## Crystals that contain oxygen: band gap, density and volume per atom

Below you'll find 11 crystals that contain oxygen with their band gap, density and volume per atom. These are calculated values. The method was WC, run in Quantum ESPRESSO 7.5. The mean atomic mass column comes straight from the formula, not from any calculation.

```
crystal                    mean atomic mass (u)  band gap (eV)  density (g/cm³)  volume per atom (Å³)
WO (Pm-3m)                                 99.9           0.00            14.26                11.634
CuPdO2 (R-3m)                              50.5           0.00             7.63                10.985
CdO (rock salt)                            64.2           0.00             8.17                13.045
GaInCu2O4 (P2/m)                           47.0           0.53             6.38                12.227
WO3 (ReO3 type)                            58.0           0.60             6.99                13.767
AlInCu2O4 (P2/m)                           41.6           1.05             5.90                11.709
TiGeO3 (cubic perovskite)                  33.7           2.00             4.93                11.350
AlInO2 (I4mm)                              43.4           2.26             4.81                15.001
Ba2ZrHfO6 (Fm-3m)                          64.0           3.33             7.33                14.515
LaScAl2O6 (R32)                            33.4           3.80             5.40                10.260
La2ScAlO6 (R-3)                            44.6           4.47             6.20                11.939
```

Split the table by whether the crystals contain aluminium. The 4 that do average 2.90 eV in band gap, the others 0.92 eV. Crystals with a larger band gap mostly have a lower density. It is a tendency, not a strict rule. Ba2ZrHfO6 and AlInCu2O4 go against this. Ba2ZrHfO6 has the larger band gap, 3.33 eV against 1.05 eV. Yet its density is higher, 7.33 g/cm³ against 5.90 g/cm³.